Here we compare degree of spin polarisation near the Fermi level, net spin moment per atom and formation energy for 7 crystals of space group P4/nmm. The values come from calculations with PBE, run in VASP 6.6.1. The mean atomic mass is not a calculated result. It follows from the formula.

| crystal | degree of spin polarisation (%) | mean atomic mass (u) | net moment per atom (μB) | formation energy (eV/atom) |
|---|---|---|---|---|
| LiMnAs | 5.24 | 45.60 | 0.545 | -0.482 |
| LaCrPO | 25.35 | 59.47 | 0.561 | -1.904 |
| LaCrSbO | 29.28 | 82.17 | 0.668 | -1.580 |
| LaCrAsO | 30.79 | 70.46 | 0.590 | -1.791 |
| YFeAsS | 52.30 | 62.93 | 0.466 | -0.914 |
| CeAsO | 74.02 | 77.01 | 0.209 | -2.119 |
| SmRuSi | 86.77 | 93.17 | 2.025 | -0.701 |

- Degree of spin polarisation near the Fermi level spans from 5.24 % for LiMnAs to 86.77 % for SmRuSi. So SmRuSi has the highest degree of spin polarisation near the Fermi level and LiMnAs the lowest degree of spin polarisation near the Fermi level.
- Mean atomic mass and degree of spin polarisation near the Fermi level tend to move together. Where the mean atomic mass is higher, the degree of spin polarisation near the Fermi level is mostly higher.
- Take LaCrSbO and YFeAsS. LaCrSbO has the higher mean atomic mass, 82.17 u against 62.93 u. But its degree of spin polarisation near the Fermi level is lower, 29.28 % against 52.30 %.
- In the series LaCrPO 25.35 %, LaCrAsO 30.79 %, LaCrSbO 29.28 %, only one element is replaced, down the same group. The degree of spin polarisation near the Fermi level goes up at some steps and down at others.